I calculated the c-axis product of resistivity and mean free path, entropy at 298 K and mean nearest-neighbour distance of 7 crystals that contain zirconium with PBEsol in Quantum ESPRESSO 7.5 and list the results in the table below.

```
crystal          c-axis product of resistivity and mean free path (×10⁻¹⁶ Ω m²)  entropy at 298 K (J/(K·mol of atoms))  mean nearest-neighbour distance (Å)
ZrC (rock salt)                                                            31.3                                   16.3                               2.3339
ZrB2 (P6/mmm)                                                              24.4                                   11.6                               2.0575
Zr2CN (P4/mmm)                                                             10.6                                   17.3                               2.3046
Zr2CN (R-3m)                                                               10.4                                   17.6                               2.3037
ZrTaC2 (R-3m)                                                               9.5                                   18.2                               2.2524
ZrTaC2 (P4/mmm)                                                             9.3                                   18.4                               2.2675
ZrTiN2 (P4/mmm)                                                             6.3                                   17.8                               2.1967
```

- Of all entries, ZrTaC2 (P4/mmm) has the highest entropy at 298 K (18.4 J/(K·mol of atoms)) and ZrB2 the lowest (11.6 J/(K·mol of atoms)).
- I observe a tendency for the entropy at 298 K to decrease as the c-axis product of resistivity and mean free path increases, with some exceptions.
- An exception is found for ZrC and ZrB2: the c-axis product of resistivity and mean free path of ZrC is larger (31.3 ×10⁻¹⁶ Ω m² against 24.4 ×10⁻¹⁶ Ω m²), yet its entropy at 298 K is higher (16.3 J/(K·mol of atoms) against 11.6 J/(K·mol of atoms)).